### Crystals of the CsCl type: density of states near the Fermi level and volume per atom

For this report, 10 crystals of the CsCl type were studied. Their density of states near the Fermi level and volume per atom, as calculated with PBE+D3(BJ) in VASP, are shown in the table.

| crystal | DOS within 0.2 eV of the Fermi level (states/eV per atom) | volume per atom (Å³) |
|---|---|---|
| LiAu | 0.3 | 14.13 |
| MgAg | 0.3 | 17.45 |
| LiIn | 0.3 | 18.30 |
| LiAg | 0.3 | 14.61 |
| LuAu | 0.5 | 21.28 |
| LuAg | 0.5 | 21.78 |
| BaZn | 0.7 | 32.49 |
| SrMg | 0.9 | 34.89 |
| LiLu | 1.0 | 22.69 |
| LaZn | 1.0 | 25.37 |

SrMg has the largest volume per atom in the table (34.89 Å³), while the smallest volume per atom belongs to LiAu (14.13 Å³). As a rough trend, the density of states near the Fermi level is higher for crystals whose volume per atom is larger. BaZn and LiLu go against this tendency. BaZn has the larger volume per atom of the two (32.49 Å³ against 22.69 Å³), but its density of states near the Fermi level (0.7 states/eV per atom) is lower than that of LiLu (1.0 states/eV per atom).